**Shear modulus and density across crystals that contain niobium**

Logged here are 15 crystals that contain niobium with their shear modulus and density, computed at the PBE level using the unnamed code. Measured volumes are usually slightly smaller than those from PBE, so the densities here are probably a touch low.

```
crystal           structure  shear modulus (GPa)  density (g/cm³)
Ta2NbCN2                 Pm                  162           11.614
Ta3NbP4                  C2                  121            9.914
TaNb3P4                  C2                  117            7.586
NbWMo2              Heusler                  111           11.904
BaNbO3     cubic perovskite                   89            6.602
Nb3Sb                 Pm-3n                   82            8.960
YNbO4                  P2_1                   70            5.542
NbMn                   Cmmm                   66            8.393
Nb3Bi                 Pm-3n                   66           10.444
Ba2NbBiO6            P4/mmm                   58            6.904
Sr3LiNbO6              R-3c                   47            4.811
NaLiNb2O6                R3                   35            4.181
TaNbO5               Pmc2_1                   22            4.689
NbVS4                  Pmma                   17            2.699
Nb2S5                  C2/m                   12            2.651
```

- There is a general tendency in the table for a higher density to go with a higher shear modulus, although it does not hold for every pair.
- Compare Nb3Bi and TaNb3P4. Although Nb3Bi has the higher density (10.444 g/cm³, with 7.586 g/cm³ for TaNb3P4), its shear modulus is lower, at 66 GPa against 117 GPa.
- The highest shear modulus in the table belongs to Ta2NbCN2 (162 GPa), and the lowest to Nb2S5 (12 GPa).